For 14 crystals of space group Cmcm I calculated the shear modulus and heat capacity at 300 K with PET-OMAD-S, using UPET 0.3.1, and collected the results below.

| crystal | shear modulus (GPa) | isobaric heat capacity at 300 K (J/(K·mol of atoms)) |
|---|---|---|
| BaPb | 11 | 25.8 |
| VGaO4 | 58 | 18.4 |
| HfSi2 | 90 | 22.3 |
| ZrSi | 88 | 22.3 |
| ScVO4 | 46 | 18.5 |
| VAlB | 159 | 18.1 |
| SrSi | 28 | 24.0 |
| K2AuSb | 8 | 26.4 |
| TiSi | 87 | 21.3 |
| Al2Cu | 33 | 24.1 |
| AlMoB | 141 | 19.4 |
| SrPb | 16 | 25.4 |
| YGa | 38 | 24.6 |
| VInO4 | 42 | 18.6 |

VAlB has the highest shear modulus in the table at 159 GPa, and K2AuSb the lowest at 8 GPa. There is a rough inverse trend. A higher shear modulus usually comes with a lower heat capacity at 300 K. Compare HfSi2 and ScVO4: HfSi2 has a shear modulus of 90 GPa and ScVO4 one of 46 GPa, so HfSi2 has the higher shear modulus. Its heat capacity at 300 K is higher, though: 22.3 J/(K·mol of atoms) for HfSi2, 18.5 J/(K·mol of atoms) for ScVO4. A further exception: ZrSi has a higher shear modulus than VInO4 (88 GPa and 42 GPa), and still its heat capacity at 300 K of 22.3 J/(K·mol of atoms) is higher than the 18.6 J/(K·mol of atoms) of VInO4.